**A table of change in volume per atom, distance to the site's neighbours and maximum gap near the Fermi level for aluminium-doped crystals**

The following table gives calculated values for the change in volume per atom, distance to the site's neighbours and maximum gap near the Fermi level of 8 aluminium-doped crystals. The calculations were carried out in Quantum ESPRESSO with PBE.

\begin{tabular}{lrrrrr}
\hline
crystal & crystal structure & defect & change in volume (\%) & mean distance to neighbours (Å) & max. gap near the Fermi level (eV) \\
\hline
Zn3CdS4 & P-43m & Al-doped, cell of 32 atoms & 1.587 & 2.3107 & 1.63 \\
Si3GeO8 & Cmmm & Al-doped, cell of 24 atoms & 1.825 & 1.8878 & 3.60 \\
SiO2 & C2 & Al-doped, cell of 24 atoms & 3.862 & 1.7443 & 5.40 \\
NaYZnN2 & I4mm & Al-doped, cell of 25 atoms & 0.138 & 1.7795 & 0.53 \\
Si2N2O & Cmc2\_1 & Al-doped, cell of 30 atoms & 2.033 & 1.8274 & 4.81 \\
SnS2 & Fd-3m & Al-doped, cell of 24 atoms & -2.622 & 2.4639 & 1.06 \\
SiGeN2O & Cm & Al-doped, cell of 30 atoms & 2.610 & 1.8312 & 3.15 \\
MgZn4O5 & Cm & Al-doped, cell of 30 atoms & -0.191 & 1.8110 & 1.20 \\
\hline
\end{tabular}

There is a general tendency for the maximum gap near the Fermi level to be larger where the change in volume per atom is larger. The tendency does not hold for every pair. Compare Al-doped NaYZnN2 and Al-doped SnS2: Al-doped NaYZnN2 has the larger change in volume per atom (0.138 % against −2.622 %), while its maximum gap near the Fermi level is smaller (0.53 eV against 1.06 eV). The 4 crystals that contain silicon have a mean maximum gap near the Fermi level of 4.24 eV, while the others have a mean of 1.10 eV.